Calculated volume per atom and lattice parameter c of crystals of the NiAs type

Calculations with CHGNet 0.3.0 in the chgnet package gave the volume per atom and lattice parameter c of 9 crystals of the NiAs type. The table below shows the results. The mean atomic mass was not computed in the calculations. It is derived from the formula.

| crystal | volume per atom (Å³) | c (Å) | mean atomic mass (u) |
|---|---|---|---|
| TaN | 10.7 | 5.540 | 97 |
| FeSi | 11.4 | 6.956 | 42 |
| FeSe | 16.0 | 5.067 | 67 |
| HfP | 18.1 | 6.654 | 105 |
| GaN | 9.9 | 5.128 | 42 |
| CrSb | 20.0 | 5.554 | 87 |
| FeSb | 17.7 | 4.974 | 89 |
| NbN | 10.9 | 5.479 | 53 |
| VN | 8.7 | 5.134 | 32 |

No clear link between the lattice parameter c and the volume per atom appears in these data. The smallest lattice parameter c is found for FeSb, with 4.974 Å. The largest is found for FeSi, with 6.956 Å. The lattice parameter c of FeSe and GaN is nearly the same (5.067 Å and 5.128 Å). Their volume per atom values, 16.0 Å³ and 9.9 Å³, are clearly apart.